Calculated values of band gap and electron affinity for 11 films that contain chlorine follow. Method: PBE, program: VASP. The crystal structures had been relaxed with PBEsol before these calculations.

| crystal | crystal structure | film | band gap (eV) | electron affinity (eV) |
|---|---|---|---|---|
| TlBiCl4(010) | Cmmm | 20.2 Å | 1.766 | 4.7 |
| CuCl(110) | zinc blende | 9.4 Å | 1.158 | 4.1 |
| Hg2P3Cl(001) | C2/c | 3.7 Å | 1.952 | 3.3 |
| Na2CdCl4(010) | Pbam | 17.7 Å | 3.925 | 3.3 |
| Na3Li2Cl5(001) | – | 14 Å, Li at the surface | 5.001 | 2.2 |
| BaCl2(10-10) | P-62m | 13.9 Å | 4.758 | 2.1 |
| Mg3H2Cl2F2(100) | – | 7 Å, F at the surface | 4.711 | 2.0 |
| BaSrCl4(101) | P4/mmm | 8.2 Å | 5.233 | 1.8 |
| NaCl(001) | – | 14 Å, Na at the surface | 5.090 | 1.6 |
| NaLiCl2(110) | P4/mmm | 5.4 Å | 5.408 | 1.5 |
| Cs2BrCl(11-20) | R-3m | 7.5 Å | 3.730 | 1.5 |

As a rule, the entries with larger electron affinities show smaller band gaps. The trend breaks for Na3Li2Cl5(001) and Cs2BrCl(11-20). Although the electron affinity of Na3Li2Cl5(001) is larger, at 2.2 eV against 1.5 eV, its band gap of 5.001 eV is larger than the 3.730 eV of Cs2BrCl(11-20).